The following table contains calculated values of maximum atomic spin moment, degree of spin polarisation near the Fermi level and density of states near the Fermi level for 6 crystals that contain bismuth. The calculations were carried out in VASP 6.6.1 with rSCAN. A different method, PBEsol, had been used to relax the crystal structures before these calculations were made. The mean atomic mass in the table is not a result of the calculations. It follows directly from the formula.

| crystal | max. spin moment of an atom (μB) | degree of spin polarisation (%) | mean atomic mass (u) | DOS within 0.2 eV of the Fermi level (states/eV per atom) |
|---|---|---|---|---|
| AlRuBi2O6 (R-3) | 0.75 | 99.9 | 64.20 | 0.40 |
| ScRuBi2O6 (R3) | 0.78 | 100.0 | 66.00 | 0.36 |
| LaRuBi2O6 (R3) | 0.79 | 99.9 | 75.39 | 0.37 |
| VPb2BiO6 (P4/mmm) | 1.00 | 28.0 | 77.03 | 0.06 |
| Fe2RuBiO6 (R3) | 3.89 | 80.8 | 51.77 | 0.21 |
| BiFeO3 (R3c) | 3.94 | 32.1 | 62.56 | 0.32 |

Of all crystals in the table, ScRuBi2O6 has the highest degree of spin polarisation near the Fermi level, 100.0 %, while VPb2BiO6 has the lowest degree of spin polarisation near the Fermi level, 28.0 %. It can be seen that degree of spin polarisation near the Fermi level and density of states near the Fermi level mostly rise together: the crystals with a higher degree of spin polarisation near the Fermi level usually have a higher density of states near the Fermi level. An exception to this tendency is formed by ScRuBi2O6 and AlRuBi2O6. The degree of spin polarisation near the Fermi level of ScRuBi2O6 is higher (100.0 % against 99.9 %), yet its density of states near the Fermi level (0.36 states/eV per atom) is lower than that of AlRuBi2O6 (0.40 states/eV per atom).